Change in volume per atom and distance to the site's neighbours for a set of point defects in crystals that contain nitrogen

The table lists the change in volume per atom and distance to the site's neighbours of 9 point defects in crystals that contain nitrogen, calculated with PET-OMAD-S in UPET.

```
crystal  crystal structure                      defect  change in volume (%)  mean distance to neighbours (Å)
MoN                 P6_3mc   S-doped, cell of 32 atoms                  2.79                            2.336
GaN               wurtzite  Sn-doped, cell of 36 atoms                  1.87                            2.057
Ti2N                rutile                    6.25% Hf                  1.75                            2.145
Hf4N3                  R3m                     8.33% B                  1.49                            2.272
TaNbN                   Cm                    11.1% Sn                  1.34                            2.380
Al4PN3                P3m1  Se-doped, cell of 32 atoms                  1.12                            2.361
WMo7N8                P2/m                     12.5% O                  0.83                            2.244
TaNbN2                 P-6                     5.56% C                  0.31                            2.140
Zr8C3N5               Cmm2                    6.25% Nb                 -0.79                            2.268
```

No crystal in the table has a change in volume per atom above that of S-doped MoN, which is 2.79 %, and none has one below that of Zr8C3N5 with 6.25% Nb, which is -0.79 %. Sorting the crystals by distance to the site's neighbours leaves the change in volume per atom without any clear order, so the two appear unrelated in this set. Hf4N3 with 8.33% B and Zr8C3N5 with 6.25% Nb have nearly the same distance to the site's neighbours (2.272 Å and 2.268 Å), but clearly different values of change in volume per atom: 1.49 % and -0.79 %.